## Computed formation energy and maximum atomic spin moment for crystals of space group R3m

The table below lists the formation energy and maximum atomic spin moment of 10 crystals of space group R3m, as calculated with PBEsol in VASP. The mean atomic mass is included for reference. It is obtained from the formula and does not depend on the calculations.

| crystal | mean atomic mass (u) | formation energy (eV/atom) | max. spin moment of an atom (μB) |
|---|---|---|---|
| AlCoPt2 | 119.02 | -0.2957 | 1.13 |
| SrEuNF | 68.15 | -2.0198 | 6.54 |
| Co3NiRu | 67.31 | 0.1224 | 1.66 |
| LaZnFeO4 | 46.30 | -2.0501 | 3.34 |
| LaFeAs2O6 | 44.06 | -1.7320 | 3.94 |
| Ti2Cr2MoN5 | 36.57 | -1.0558 | 2.43 |
| AlFe3N4 | 31.32 | -0.4916 | 0.13 |
| CeB3C3 | 29.80 | -0.0919 | 0.10 |
| MnFeP2O6 | 26.87 | -1.4527 | 4.07 |
| LiMg2Mn3O8 | 24.88 | -2.1665 | 2.49 |

The table shows a tendency for the maximum atomic spin moment to decrease as the formation energy increases, though not without exceptions. The comparison of MnFeP2O6 with LiMg2Mn3O8 runs against this tendency. Although the formation energy of MnFeP2O6 is higher, at -1.4527 eV/atom compared with -2.1665 eV/atom, its maximum atomic spin moment of 4.07 μB is larger than the 2.49 μB of LiMg2Mn3O8. Of the crystals in the table, SrEuNF has the largest maximum atomic spin moment, at 6.54 μB, and CeB3C3 the smallest, at 0.10 μB.